Here you will find calculated values of the change in volume per atom and distance to the site's neighbours for 20 point defects in crystals that contain nitrogen. The calculations were done with SevenNet-0 in SevenNet.

```
crystal   crystal structure                                                              defect  change in volume (%)  mean distance to neighbours (Å)
TiTaCN                  R3m                                                               25% O                   1.1                           2.2928
Ti2InN             P6_3/mmc                                                               25% C                   1.0                           2.1183
Ta4NbN5               P-6m2                                          Mo-doped, cell of 40 atoms                  -0.2                           2.2839
Si3N4                 I-43d                                                             12.5% C                   2.4                           1.7669
Li3N                 P6/mmm                                           S-doped, cell of 32 atoms                   4.7                           2.3217
Nb2CN                 P-3m1  Bi-doped, +2% biaxial strain in the (0001) plane, cell of 36 atoms                   1.4                           2.4416
AlB2N3                 Imm2                                           C-doped, cell of 30 atoms                   0.2                           1.5891
Al2InPN2               P3m1                                          Ge-doped, cell of 24 atoms                   5.5                           2.3857
Zr3CN2               I4/mmm                                                               10% O                   0.1                           2.3967
TaNb5N6                  Cm                                          Bi-doped, cell of 36 atoms                   2.8                           2.5232
Hf3NbN4               Pm-3m                                           O-doped, cell of 32 atoms                   0.6                           2.3645
TaWN2                  Pmm2                                          Hf-doped, cell of 32 atoms                   0.3                           2.2299
HfTi2N3                Immm                                                             6.67% P                   3.1                           2.3702
Si2GeN4                  Pm                                          Ga-doped, cell of 28 atoms                   0.9                           1.8830
SiGe5N8                 I-4                                                              10% Bi                   4.4                           2.1530
GaAl3N4                P3m1                       25% C, +3% biaxial strain in the (0001) plane                   3.1                           1.9915
Nb2Cr2CN               P4mm                                           W-doped, cell of 24 atoms                  -0.1                           2.1870
Al5Ga3N8               P3m1                                                            16.7% Si                  -0.6                           1.8744
AlGa2N3                P3m1                                                              25% Zn                   1.5                           2.0070
NbN                 WC type                                           V-doped, cell of 36 atoms                  -0.7                           2.2202
```

Knowing the distance to the site's neighbours of a crystal in this set does not tell you much about its change in volume per atom. The change in volume per atom ranges from -0.7 % for V-doped NbN to 5.5 % for Ge-doped Al2InPN2.